We ran r2SCAN+rVV10+SOC calculations in the unnamed plane-wave code for 6 lead-doped crystals. The table gives the resulting distance to the site's neighbours and substitution energy for each of them.

```
crystal,crystal structure,defect,mean distance to neighbours (Å),substitution energy (eV)
SnSe,rock salt,"Pb-doped, cell of 32 atoms",3.03,-0.2
Ti3AlC,Pm-3m,"Pb-doped, cell of 40 atoms",3.01,0.6
Al3Rh2Ru,P4/mmm,"Pb-doped, cell of 24 atoms",2.66,3.6
SnO,P4/nmm,"Pb-doped, cell of 32 atoms",2.36,0.4
PtN2,Pa-3,"Pb-doped, cell of 48 atoms",2.21,3.1
GaAgO2,R-3m,"Pb-doped, cell of 52 atoms",2.20,4.6
```

The highest substitution energy in the table belongs to Pb-doped GaAgO2, with 4.6 eV, and the lowest to Pb-doped SnSe, with −0.2 eV. The substitution energy and the distance to the site's neighbours tend to move in opposite directions: where the substitution energy is higher, the distance to the site's neighbours is usually smaller. An exception: Pb-doped Ti3AlC has a substitution energy of 0.6 eV and Pb-doped SnO one of 0.4 eV, so the substitution energy of Pb-doped Ti3AlC is higher. Even so, the distance to the site's neighbours of Pb-doped Ti3AlC (3.01 Å) is larger than that of Pb-doped SnO (2.36 Å).

Each defect is neutral, and its energy assumes that atoms are exchanged with the pure elements.